What follows is a table of 11 films that contain antimony. For each, the band gap and electron affinity come from calculations with r2SCAN, carried out in the unnamed plane-wave code.

| crystal | crystal structure | film | band gap (eV) | electron affinity (eV) |
|---|---|---|---|---|
| PtSbAs(001) | P2_13 | 12.4 Å | 0.155 | 4.8 |
| CuSbS2(100) | Pnma | 15.0 Å | 0.290 | 4.8 |
| La2SbTe3(100) | P4/nmm | 8.8 Å | 0.392 | 4.4 |
| Al2Ga3SbP4(11-20) | R3m | 5.9 Å | 0.437 | 4.9 |
| Ga2BiSb(11-20) | R3m | 9.0 Å | 0.509 | 3.9 |
| BaSrCa2Sb2O(100) | I4mm | 9.6 Å | 0.520 | 2.1 |
| Al3In3Sb2AsP3(10-10) | P31m | 18.9 Å | 0.690 | 3.9 |
| AuSbTe(110) | C2/c | 8.4 Å | 0.747 | 4.3 |
| Ga2BSbAs2(11-20) | P3m1 | 7.8 Å | 0.917 | 4.2 |
| Ga3InSb2As2(11-20) | P3m1 | 4.3 Å | 1.720 | 3.8 |
| RbSbF6(11-20) | R-3 | 11.6 Å | 6.287 | 3.9 |

As a rule of thumb, the electron affinity runs against the band gap here. A crystal whose band gap is larger mostly has an electron affinity that is smaller. One exception is AuSbTe(110). Its band gap of 0.747 eV is larger than the 0.509 eV of Ga2BiSb(11-20), but its electron affinity, at 4.3 eV, is larger than that of Ga2BiSb(11-20), at 3.9 eV. A further exception appears with Ga2BSbAs2(11-20) and BaSrCa2Sb2O(100). The band gap of Ga2BSbAs2(11-20) is larger, at 0.917 eV compared with 0.520 eV for BaSrCa2Sb2O(100), but its electron affinity, 4.2 eV, is larger than that of BaSrCa2Sb2O(100), which is 2.1 eV. The electron affinity ranges from 2.1 eV for BaSrCa2Sb2O(100) up to 4.9 eV for Al2Ga3SbP4(11-20).